Results for films with (001) faces that contain oxygen: ionisation energy and band gap

The following table holds 14 films with (001) faces that contain oxygen together with their ionisation energy and band gap, all calculated by me with r2SCAN in VASP 6.6.1. Before these calculations, I relaxed the crystal structures with PBEsol.

\begin{tabular}{lrrrr}
\hline
crystal & crystal structure & film & ionisation energy (eV) & band gap (eV) \\
\hline
CO2(001) & P4\_12\_12 & 7.0 Å & 9.571 & 6.01 \\
TiGeO4(001) & P-42\_1m & 5.9 Å & 8.307 & 3.33 \\
TiO2(001) & P2\_1/c & 4.9 Å & 7.817 & 3.18 \\
Ti2SO3(001) & – & 9 Å, S at the surface & 7.478 & 2.32 \\
ZrO2(001) & P2\_1/c & 7.8 Å & 7.446 & 4.34 \\
NbGaO4(001) & C2/m & 6.3 Å & 7.174 & 4.20 \\
NbInO4(001) & P2/c & 10.3 Å & 7.026 & 3.18 \\
In2O3(001) & C2/c & 5.3 Å & 7.007 & 1.99 \\
NiWO4(001) & P2/c & 9.8 Å & 6.893 & 1.52 \\
ZrGeSO3(001) & – & 10 Å, S at the surface & 6.282 & 1.50 \\
HfO2(001) & I4\_1/amd & 13.1 Å & 6.152 & 4.10 \\
Ti3O5(001) & Cmcm & 5.0 Å & 4.881 & 1.20 \\
Mg4Sb2O(001) & I4/mmm & 21.6 Å & 4.367 & 0.15 \\
Mg3Zn2O5(001) & Immm & 7.5 Å & 4.221 & 1.44 \\
\hline
\end{tabular}

The band gap is largest for CO2(001), with 6.01 eV, and smallest for Mg4Sb2O(001), with 0.15 eV. Crystals with a higher ionisation energy mostly have a larger band gap as well. One counterexample is Ti2SO3(001) compared with HfO2(001). Its ionisation energy is higher (7.478 eV versus 6.152 eV), while its band gap is smaller (2.32 eV versus 4.10 eV).